**Results for single layers: energy above the bulk and band gap**

The table lists the energy above the bulk and band gap of 8 single layers, as calculated at the PBE+D3(BJ) level with the unnamed plane-wave code.

| crystal | energy above the bulk (J/m²) | band gap (eV) |
|---|---|---|
| GaInSeS | 0.31 | 1.87 |
| CrI3 | 0.27 | 1.28 |
| WPI | 1.30 | 0.00 |
| ZrTiTe2Se2 | 0.53 | 0.00 |
| Hf2TeSe2S | 0.40 | 0.00 |
| TiTe2 | 0.63 | 0.00 |
| ZrTe2 | 0.56 | 0.00 |
| HfTe2 | 0.51 | 0.00 |

The highest energy above the bulk in the table is found for WPI (1.30 J/m²), and the lowest for CrI3 (0.27 J/m²). The energy above the bulk and the band gap are found to change in opposite directions in most cases. A departure from this tendency is seen for GaInSeS and CrI3. Although the energy above the bulk of GaInSeS (0.31 J/m²) is higher than that of CrI3 (0.27 J/m²), its band gap is larger, at 1.87 eV against 1.28 eV.